### Calculated minimum direct gap and electron affinity for films that contain magnesium

For 8 films that contain magnesium the table gives minimum direct gap and electron affinity, each value calculated at the PBEsol+D3(BJ) level with SIESTA 5.4.2. The geometries used here come from an earlier relaxation with PBE.

| crystal | crystal structure | film | minimum direct gap (eV) | electron affinity (eV) |
|---|---|---|---|---|
| Mg2SeS(11-20) | R3m | 6.2 Å | 2.80 | 3.071 |
| MgZn3Se2S2(11-20) | P3m1 | 6.0 Å | 2.65 | 3.390 |
| MgZn2CdO4(11-20) | P3m1 | 6.7 Å | 1.53 | 4.344 |
| MgZn3O4(11-20) | P3m1 | 6.6 Å | 1.94 | 3.985 |
| MgSnAs2(110) | I-42d | 8.7 Å | 1.01 | 4.293 |
| MgPbO2(100) | P4/nmm | 8.0 Å | 0.31 | 3.952 |
| Mg2ZnO3(010) | Immm | 8.5 Å | 2.55 | 2.381 |
| MgBe3O4(010) | Cm | 5.7 Å | 4.42 | 1.749 |

Looking across the table, a larger electron affinity tends to come with a smaller minimum direct gap. An exception is MgZn2CdO4(11-20): its electron affinity is larger than that of MgPbO2(100) (4.344 eV against 3.952 eV), yet its minimum direct gap is larger (1.53 eV against 0.31 eV).